### Lattice parameter a and lattice parameter b of crystals of space group I2_12_12_1 that contain nitrogen

The table lists the lattice parameter a and lattice parameter b of 6 crystals of space group I2_12_12_1 that contain nitrogen, calculated with MACE-MPA-0 in MACE 0.3.16. Calculations of this kind do not show whether all of these crystals can be made, and some of them exist only on paper.

\begin{tabular}{lrr}
\hline
crystal & a (Å) & b (Å) \\
\hline
LaTiNO2 & 5.6407 & 5.6483 \\
LaHfNO2 & 5.8523 & 5.8559 \\
LaZrNO2 & 5.9016 & 5.9022 \\
LaTiS2N & 6.0666 & 6.2481 \\
LaTiSe2N & 6.0733 & 6.5435 \\
ZrHfSiN4 & 6.6785 & 7.3590 \\
\hline
\end{tabular}

ZrHfSiN4 has the largest lattice parameter a in the table, 6.6785 Å, and LaTiNO2 the smallest, 5.6407 Å. The order by lattice parameter a and the order by lattice parameter b match completely.